### Calculated elastic constant C11, maximum zone-centre phonon frequency without LO shift, lattice parameter a and shear modulus for crystals of space group P-6m2 that contain sulfur

Below you'll find 6 crystals of space group P-6m2 that contain sulfur with their elastic constant C11, maximum zone-centre phonon frequency without LO shift, lattice parameter a and shear modulus. These are calculated values. The method was LDA, run in CP2K 2026.2.

| crystal | C11 (GPa) | max. phonon at Γ, no LO shift (cm⁻¹) | a (Å) | shear modulus (GPa) |
|---|---|---|---|---|
| CrMoS4 | 245 | 514 | 3.062 | 47 |
| TiMoS4 | 208 | 449 | 3.191 | 33 |
| Ga2SeS | 112 | 351 | 3.637 | 21 |
| Al2SeS | 108 | 486 | 3.605 | 20 |
| GaInS2 | 100 | 343 | 3.675 | 20 |
| CdSiS2 | 82 | 426 | 4.025 | 15 |

Crystals with a higher elastic constant C11 mostly have a smaller lattice parameter a. It is a tendency, not a strict rule. Compare Ga2SeS with Al2SeS. Ga2SeS has the higher elastic constant C11 of the two, 112 GPa against 108 GPa. Its lattice parameter a is still larger, 3.637 Å against 3.605 Å. The lattice parameter a ranges from 3.062 Å for CrMoS4 to 4.025 Å for CdSiS2.